## Calculated band gaps of crystals of space group Cmmm

The band gaps of 10 crystals of space group Cmmm were calculated with PW91 in FLEUR MaX-R8.1, and the results are collected in the following table. We start from structures that had already been relaxed with LDA. Only the mean atomic mass does not stem from the calculations, since the formula already determines it.

```
crystal  band gap (eV)  mean atomic mass (u)
CoRh              0.00                 80.92
Y3InN4            0.85                 54.70
TiPbO4            0.93                 53.18
GeSnO4            1.28                 42.56
Sc3InN4           0.75                 38.21
Al2Co             0.00                 37.63
TiAl2             0.00                 33.94
Sc7InN8           0.20                 33.85
Al3InN4           3.33                 31.47
Sc3AlN4           0.22                 27.23
```

If we compare the mean atomic mass with the band gap, no clear pattern emerges from these crystals.